# Table of distance to the site's neighbours and change in volume per atom for point defects in crystals that contain silicon

Table lists 8 point defects in crystals that contain silicon with distance to the site's neighbours and change in volume per atom, calculated with PET-OMat-S in UPET.

```
crystal   crystal structure                      defect  mean distance to neighbours (Å)  change in volume (%)
TiNiSi2              P4/mmm                    12.5% Pd                            2.709                 1.499
SiC             zinc blende   O-doped, cell of 54 atoms                            2.022                -0.325
NiSi                   Pmmn  Ge-doped, cell of 32 atoms                            2.427                 0.940
CeCo2Si2             I4/mmm  Ba-doped, cell of 25 atoms                            3.177                 3.397
SiGe3                  P3m1                    4.17% As                            2.532                 0.377
Si7Ge                    Cm                    14.3% Mg                            2.657                 7.570
Ni3Si            Cu3Au type                    4.17% Co                            2.468                -0.059
Si                  diamond  Re-doped, cell of 32 atoms                            2.373                 0.546
```

The largest change in volume per atom belongs to Si7Ge with 14.3% Mg (7.570 %) and the smallest to O-doped SiC (-0.325 %). In most rows a larger distance to the site's neighbours goes with a larger change in volume per atom. Exception: SiGe3 with 4.17% As has the larger distance to the site's neighbours (2.532 Å vs 2.427 Å for Ge-doped NiSi), but its change in volume per atom is smaller (0.377 % vs 0.940 %).